# A table of mean nearest-neighbour distance and band gap for crystals that contain yttrium

The table below lists the mean nearest-neighbour distance and band gap of 13 crystals that contain yttrium, all calculated with PBE in VASP.

| crystal | structure | mean nearest-neighbour distance (Å) | band gap (eV) |
|---|---|---|---|
| LaYCo6Sn4 | P6/mmm | 2.66 | 0.00 |
| YMn6Ge2Sn4 | P6/mmm | 2.65 | 0.00 |
| LiY6Ag | P-6m2 | 3.36 | 0.00 |
| Y2Al2SiGe | Amm2 | 2.77 | 0.00 |
| YZn5 | P6/mmm | 2.68 | 0.00 |
| YGa3N4 | P-6m2 | 2.09 | 0.00 |
| YGaAs2 | P3m1 | 2.58 | 0.25 |
| YGa3N4 | R-3m | 2.21 | 0.69 |
| Y2GaN3 | P-3m1 | 2.33 | 0.99 |
| Y2AlIn2N5 | Imm2 | 2.27 | 1.32 |
| Y2BiSbO7 | Imma | 2.13 | 2.76 |
| LaYNb2O8 | I-4 | 1.97 | 3.96 |
| YSc2AlO6 | R3 | 2.02 | 4.36 |

The mean nearest-neighbour distance and the band gap tend to move in opposite directions in this table, although not without exception. Compare Y2GaN3 with YGa3N4 (P-6m2). Although Y2GaN3 has the larger mean nearest-neighbour distance of the two (2.33 Å and 2.09 Å), its band gap of 0.99 eV is larger than the 0.00 eV of YGa3N4 (P-6m2).